### Gap between filled and empty levels and maximum atomic spin moment across point defects in crystals that contain germanium

The gap between filled and empty levels and maximum atomic spin moment below are computed values. We got them with mBJ in VASP, for 8 point defects in crystals that contain germanium. The structures weren't relaxed with the same method. That was done beforehand with PBE.

```
crystal    crystal structure                                                              defect  gap between filled and empty levels (eV)  max. spin moment of an atom (μB)
Si2GeSn                 Pmm2  V-doped, −2.4% biaxial strain in the (001) plane, cell of 32 atoms                                     0.243                               1.0
Ti2VGeO8                Cmm2                   Ge-on-Ti antisite (site 2 of 2), cell of 24 atoms                                     2.062                               0.9
Si3Ge3N8                  Pm                          Si vacancy (site 1 of 3), cell of 27 atoms                                     1.882                               0.6
Co8Si7Ge                  R3                                                            12.5% Ru                                     0.000                               0.4
SiGeSnN4                  Pm                                          Ga-doped, cell of 28 atoms                                     0.000                               0.3
Mg2TiGeO6                 R3                                    F interstitial, cell of 41 atoms                                     0.000                               0.2
GeSn3O8                 Immm                                          Ga-doped, cell of 24 atoms                                     0.000                               0.2
Si3Ge5                  P3m1                          Si vacancy (site 2 of 3), cell of 31 atoms                                     0.000                               0.0
```

For the maximum atomic spin moment, the two ends are V-doped Si2GeSn at 1.0 μB and the Si vacancy in Si3Ge5 at 0.0 μB. Put the gap between filled and empty levels next to the maximum atomic spin moment. Mostly, when one goes up, so does the other. But look at the Ge-on-Ti antisite in Ti2VGeO8 and V-doped Si2GeSn. The Ge-on-Ti antisite in Ti2VGeO8 has the larger gap between filled and empty levels, 2.062 eV against 0.243 eV. Yet its maximum atomic spin moment is smaller: 0.9 μB against 1.0 μB.